**Crystals of three elements: net spin moment per atom and band gap from calculations**

The table below lists 9 crystals of three elements with their net spin moment per atom and band gap. All of these values come from AM05+U calculations run in VASP 6.6.1. We took the structures as relaxed with PBEsol and did not relax them again.

```
crystal   structure  net moment per atom (μB)  band gap (eV)
CrSbO3          R3c                     0.000           2.35
ScCrO3          R3c                     0.000           2.95
HfVS4            Pc                     0.167           0.00
TiCrO3          R3c                     0.200           0.00
VCrO3           R3c                     0.200           0.80
VFeO3           R3c                     0.600           0.42
CaFeF4       I4/mcm                     0.667           2.98
MgCo2O3        P3m1                     1.000           1.25
EuZn2Sb2      P-3m1                     1.400           0.00
```

If you look for a relation between the band gap and the net spin moment per atom here, you won't find a clear one.